### Comparison of crystals that contain bromine by shear modulus, volume per atom and formation energy

The 9 crystals that contain bromine in the table were treated with PET-OMat-S+D3(BJ) in UPET, and their shear modulus, volume per atom and formation energy are given as calculated. The column of mean atomic mass is fixed by the composition and does not depend on the calculations.

```
crystal	structure	shear modulus (GPa)	mean atomic mass (u)	volume per atom (Å³)	formation energy (eV/atom)
YTaBr7Cl	P1	5.02	86	32.1	-1.60
GaAuBr4	C2/m	7.34	98	28.8	-0.69
Cs4SnPb3Br12	Im-3m	8.48	112	41.1	-1.53
MgPbBr2Cl2	Cm	9.76	77	28.5	-1.59
KAgBr2	P4/mmm	9.94	77	28.7	-1.16
Zn2BrCl3	P3m1	11.70	53	22.2	-1.26
Zn4P2IBr	P3m1	11.71	66	24.3	-0.38
Re3Te2Se2Br	P-1	16.60	131	25.0	-0.31
Bi4AsSe4Br	C2/m	17.19	131	28.7	-0.31
```

The shear modulus is 11.70 GPa for Zn2BrCl3 and 11.71 GPa for Zn4P2IBr, nearly equal, whereas the formation energy is clearly different at -1.26 eV/atom and -0.38 eV/atom respectively. Crystals with a higher shear modulus tend to have a higher formation energy as well.

One departure from this trend concerns MgPbBr2Cl2 and GaAuBr4. Although the shear modulus of MgPbBr2Cl2 is higher (9.76 GPa versus 7.34 GPa), its formation energy is lower (-1.59 eV/atom versus -0.69 eV/atom). A mean formation energy of -1.48 eV/atom is found for the 3 crystals that contain chlorine, compared with -0.73 eV/atom for all others.